This table holds calculated density, shear modulus and maximum zone-centre phonon frequency without LO shift for 15 crystals of space group Cmc2_1. The method is PET-OMat-S, the program UPET.

| crystal | density (g/cm³) | shear modulus (GPa) | max. phonon at Γ, no LO shift (cm⁻¹) |
|---|---|---|---|
| TaNbN2 | 11.4 | 221.2 | 586.8 |
| PdPt2Te3 | 10.9 | 12.9 | 165.0 |
| CrMo2N3 | 8.3 | 177.3 | 623.7 |
| Zr2TaCo2Si3 | 7.8 | 101.1 | 428.8 |
| Pd4Si3Ge | 7.8 | 47.6 | 357.5 |
| Ag2GeTe3 | 5.8 | 11.7 | 213.5 |
| Li2La2Si2Pb | 5.6 | 33.6 | 430.0 |
| Ba2PbP2 | 5.5 | 13.9 | 249.4 |
| Li2La2Si2Sn | 4.8 | 36.6 | 431.5 |
| ZrTi3Si4 | 4.6 | 89.4 | 455.2 |
| CsKTe3 | 4.2 | 5.4 | 156.3 |
| MgZn2Se2S | 4.1 | 23.9 | 325.7 |
| Sc2AlN3 | 3.5 | 69.0 | 693.2 |
| Al3As2P | 3.2 | 42.2 | 415.0 |
| Li2FeO3 | 2.9 | 22.1 | 653.8 |

Of all entries, TaNbN2 has the highest shear modulus (221.2 GPa) and CsKTe3 the lowest (5.4 GPa). In most cases, the crystals with the higher shear modulus also have the higher maximum zone-centre phonon frequency without LO shift. Exceptions exist. For Zr2TaCo2Si3, the shear modulus is 101.1 GPa and the maximum zone-centre phonon frequency without LO shift 428.8 cm⁻¹, for Li2FeO3 they are 22.1 GPa and 653.8 cm⁻¹, so the shear modulus of Zr2TaCo2Si3 is higher while its maximum zone-centre phonon frequency without LO shift is lower. TaNbN2 is a further exception: its shear modulus is higher than that of Sc2AlN3 (221.2 GPa against 69.0 GPa), yet its maximum zone-centre phonon frequency without LO shift is lower (586.8 cm⁻¹ against 693.2 cm⁻¹). The mean shear modulus is 155.8 GPa among the 3 crystals that contain nitrogen and 36.7 GPa among the rest.